Crystals that contain phosphorus: computed Fermi velocity, density of states near the Fermi level and density

We calculated Fermi velocity, density of states near the Fermi level and density for 6 crystals that contain phosphorus with PBE in VASP, and the results are collected in the table below.

\begin{tabular}{lrrr}
\hline
crystal & mean Fermi velocity (×10⁵ m/s) & DOS within 0.2 eV of the Fermi level (states/eV per atom) & density (g/cm³) \\
\hline
CrP (NiAs type) & 3.42 & 0.6 & 5.6 \\
CdGeSbP (R3m) & 3.58 & 0.5 & 5.0 \\
Sb2AsP (P-4m2) & 7.18 & 0.4 & 4.9 \\
InBAsP (R3m) & 4.03 & 0.2 & 4.9 \\
CaZrPN (R3m) & 5.26 & 0.2 & 4.3 \\
BP (NiAs type) & 10.47 & 0.3 & 3.4 \\
\hline
\end{tabular}

In most cases a higher density goes along with a lower Fermi velocity. Sb2AsP and CaZrPN are a case where it does not hold. Sb2AsP has 4.9 g/cm³ for density and CaZrPN has 4.3 g/cm³, yet the Fermi velocity of Sb2AsP is higher, at 7.18 ×10⁵ m/s against 5.26 ×10⁵ m/s.

As usual with this kind of calculation, it is not clear that every crystal here can be made. Some exist only on paper.